## Computed mean nearest-neighbour distance and minimum direct gap for a set of crystals of three elements

In this example, 8 crystals of three elements are compared. Their mean nearest-neighbour distance and minimum direct gap were calculated with revPBE+D3(BJ), using SIESTA. The mean atomic mass is not calculated in the same way as the other columns. It is obtained from the formula alone.

```
crystal	structure	mean nearest-neighbour distance (Å)	mean atomic mass (u)	minimum direct gap (eV)
Na3Li2F5	R-3m	2.18	18	7.095
Na2CO3	C2/m	1.68	18	4.455
Al2CdS4	spinel	2.43	42	2.685
Al3AsP2	P3m1	2.36	36	2.523
Ga3AsP2	P3m1	2.38	58	1.392
Al2InAs3	P3m1	2.48	66	1.052
In3AsP2	P3m1	2.57	80	0.410
Ga2TeSe	R3m	2.53	87	0.305
```

For In3AsP2, the mean nearest-neighbour distance is largest in the table, at 2.57 Å. For Na2CO3, it is smallest, at 1.68 Å. As a rule, crystals with a larger mean nearest-neighbour distance are seen to have a higher mean atomic mass as well, although there are exceptions. The trend does not hold everywhere. Compared with Ga3AsP2, Al2CdS4 has a larger mean nearest-neighbour distance (2.43 Å against 2.38 Å), but its mean atomic mass is lower (42 u against 58 u). A single element is replaced by the next one down its group in the series Al3AsP2 2.36 Å, Ga3AsP2 2.38 Å, In3AsP2 2.57 Å. At each step, the mean nearest-neighbour distance rises.